The following table gives the Debye temperature and longitudinal speed of sound for 13 crystals of space group I4/mmm. These values come from MACE-MPA-0 calculations carried out in MACE.

\begin{tabular}{lrr}
\hline
crystal & elastic Debye temperature (K) & longitudinal speed of sound (km/s) \\
\hline
W2MoN3 & 397.0 & 6.20 \\
V8Au & 346.3 & 5.39 \\
Ta2MoSi6 & 565.0 & 6.96 \\
Mn2FeCo2 & 482.9 & 5.64 \\
Ba4HfTi2SnO12 & 510.3 & 6.40 \\
Sc5MnAl2C2 & 589.6 & 7.46 \\
Mg8Si2GeSn & 387.2 & 5.78 \\
Ba2PdPbO4 & 265.6 & 4.02 \\
Nb4VN5 & 517.2 & 7.09 \\
MnCo2Ni4Pt & 454.9 & 5.67 \\
Sr3Ca5 & 163.6 & 3.42 \\
Nb2MoCN2 & 478.9 & 6.91 \\
TaNb5Co4Cu2 & 299.6 & 4.82 \\
\hline
\end{tabular}

Crystals with a higher Debye temperature tend to have a higher longitudinal speed of sound as well. The trend does not hold for Mn2FeCo2 and W2MoN3. Although the Debye temperature of Mn2FeCo2 is higher (482.9 K compared with 397.0 K), its longitudinal speed of sound is lower, at 5.64 km/s against 6.20 km/s. The highest Debye temperature in the set belongs to Sc5MnAl2C2, at 589.6 K, while Sr3Ca5 has the lowest Debye temperature, at 163.6 K. Separating the 3 crystals that contain manganese from the rest gives a mean Debye temperature of 509.1 K for this group and 393.1 K for the remainder.